The table lists the band gap, ionisation energy and electron affinity of 8 films with (010) faces, calculated with HSE06 in VASP 6.6.1. Prior to these calculations, the crystal structures were relaxed with PBE.

| crystal | crystal structure | film | band gap (eV) | ionisation energy (eV) | electron affinity (eV) |
|---|---|---|---|---|---|
| Si5Ge(010) | Imm2 | 11.7 Å, H-capped | 1.6 | 4.984 | 3.4 |
| AlGa2SbAs2(010) | Cm | 8.4 Å | 1.6 | 5.346 | 3.7 |
| AgBiS(010) | Pnma | 6.6 Å | 1.1 | 5.219 | 4.1 |
| GaIn2Sb3(010) | Imm2 | 6.9 Å | 0.6 | 4.859 | 4.2 |
| P2Te3(010) | Pnma | 5.8 Å | 0.6 | 5.144 | 4.5 |
| Al4InAs2P3(010) | Cm | 6.0 Å | 1.1 | 5.884 | 4.7 |
| TiO2(010) | Pbca | 9.3 Å | 4.1 | 8.960 | 4.8 |
| GeSnO4(010) | Cmmm | 10.0 Å | 2.2 | 8.314 | 6.1 |

For most pairs of crystals in the table, the one with the higher ionisation energy also has the larger band gap. One deviation concerns AgBiS(010) and Si5Ge(010): with 5.219 eV against 4.984 eV, AgBiS(010) has the higher ionisation energy, yet its band gap, 1.1 eV, is smaller than the 1.6 eV of Si5Ge(010).